Results for films that contain cadmium: minimum direct gap and electron affinity

I ran PBE calculations in SIESTA for 6 films that contain cadmium, and the table gives the resulting minimum direct gap and electron affinity. These values refer to structures relaxed beforehand with LDA.

```
crystal           crystal structure   film  minimum direct gap (eV)  electron affinity (eV)
ZnCdSe2(11-20)                 P3m1  6.1 Å                      2.3                     3.5
ScInCdO4(11-20)                 R3m  3.4 Å                      2.1                     3.6
CdO(10-10)                 wurtzite  9.3 Å                      0.4                     5.1
CdSnO3(0001)                    R-3  4.9 Å                      2.2                     3.7
MgCdTe2(11-20)                 P3m1  4.5 Å                      3.0                     2.8
Zn2CdHg2Te5(010)                 Cm  4.4 Å                      2.2                     2.8
```

CdO(10-10) shows the smallest minimum direct gap (0.4 eV), and MgCdTe2(11-20) the largest (3.0 eV). The electron affinity and the minimum direct gap broadly move in opposite directions. Crystals with a larger electron affinity mostly have a smaller minimum direct gap. This does not hold for ZnCdSe2(11-20) and Zn2CdHg2Te5(010). Although the electron affinity of ZnCdSe2(11-20) is larger (3.5 eV compared with 2.8 eV), its minimum direct gap is larger (2.3 eV compared with 2.2 eV).